Below are 18 crystals of three elements. For each one the table gives the Debye temperature and elastic constant C12, as calculated with PET-OMAD-S in UPET.

```
crystal,elastic Debye temperature (K),C12 (GPa)
ZrSnSe4 (I-4),99,8.3
WMoO6 (Fm-3m),633,45.0
AlW2N (P6_3/mmc),381,203.9
Cu3AgRu4 (R-3m),372,228.5
Zn3CdS4 (P3m1),304,52.8
AlMoN2 (P4/mmm),614,250.2
HfMoN (P3m1),390,125.5
ZrTiC2 (P-6m2),741,118.4
BaMg2Sb2 (P-3m1),239,21.3
SiGe2Pb (I-42d),236,42.1
RbAu3Se2 (P-3m1),97,14.0
SiGe4Sn (I-4m2),290,27.8
CuBSe2 (P3m1),267,77.7
SrSi2Sn2 (P-3m1),260,44.3
Ga2TeS (P4/mmm),256,45.0
MgPdBi (half-Heusler),202,60.0
CdBi2S4 (I-42d),204,28.8
CsLi3S2 (P-3m1),147,8.6
```

At the top end of the Debye temperature range sits ZrTiC2 with 741 K, and at the bottom end sits RbAu3Se2 with 97 K. Crystals with a higher elastic constant C12 tend to have a higher Debye temperature as well, though there are exceptions. Counterexample: MgPdBi, elastic constant C12 60.0 GPa, Debye temperature 202 K, against SiGe4Sn, elastic constant C12 27.8 GPa, Debye temperature 290 K. The elastic constant C12 is higher for MgPdBi, the Debye temperature lower.